This table holds calculated elastic constant C44 and mean nearest-neighbour distance for 11 crystals of two elements. The method is r2SCAN, and the program is VASP 6.6.1.

| crystal | structure | C44 (GPa) | mean nearest-neighbour distance (Å) |
|---|---|---|---|
| MoN2 | P6_3/mmc | 217.74 | 1.62 |
| NbN | WC type | 226.85 | 2.25 |
| ZnS | zinc blende | 50.04 | 2.33 |
| Si5Ge | P3m1 | 61.25 | 2.36 |
| PtSe | P4_2/mmc | 18.47 | 2.44 |
| MnNi3 | Cu3Au type | 143.10 | 2.51 |
| SiSn | zinc blende | 51.66 | 2.60 |
| MnPt | CsCl type | 103.49 | 2.70 |
| ThAg2 | P6/mmm | 31.92 | 2.97 |
| ScIn3 | Cu3Au type | 22.83 | 3.18 |
| BaCl2 | fluorite | 10.64 | 3.19 |

The elastic constant C44 is mostly lower where the mean nearest-neighbour distance is larger. Compare MnNi3 with ZnS. With 2.51 Å, MnNi3 has the larger mean nearest-neighbour distance (against 2.33 Å), yet its elastic constant C44 of 143.10 GPa is higher than the 50.04 GPa of ZnS. Of all entries, BaCl2 has the largest mean nearest-neighbour distance (3.19 Å) and MoN2 the smallest (1.62 Å).